# Computed band gap and effective electron mass across crystals of space group P6_3/mmc

For 10 crystals of space group P6_3/mmc, the band gap and effective electron mass were calculated with GLLB-SC, using GPAW, and the results are collected in the table. Lattice and atomic positions were taken from an earlier relaxation carried out with PBEsol. The column of mean atomic mass comes from the formula, not from the calculations.

```
crystal	band gap (eV)	electron mass (mₑ)	mean atomic mass (u)
RbO	5.1	1.357	50.7
KO	5.3	1.195	27.5
NaO	4.6	0.972	19.5
CuScO2	4.5	0.753	35.1
ScAuO2	3.2	0.665	68.5
ScGaO3	5.4	0.425	32.5
InAgO2	1.4	0.333	63.7
Li3Sb	1.3	0.305	35.6
K3Sb	2.4	0.254	59.8
Na3Sb	1.9	0.152	47.7
```

Of all crystals in the table, ScGaO3 has the largest band gap, at 5.4 eV, and Li3Sb the smallest, at 1.3 eV. As a rule, where the effective electron mass is larger, the band gap is larger too. The effective electron mass of NaO is larger than that of ScGaO3, 0.972 mₑ compared with 0.425 mₑ, and still its band gap is smaller: 4.6 eV for NaO, 5.4 eV for ScGaO3. The tendency is broken by InAgO2 and K3Sb as well. Here the larger effective electron mass belongs to InAgO2, 0.333 mₑ as opposed to 0.254 mₑ, whereas the band gap is smaller for InAgO2 (1.4 eV) than for K3Sb (2.4 eV). Splitting the table into the 7 crystals that contain oxygen and the rest gives mean band gap values of 4.2 eV and 1.9 eV.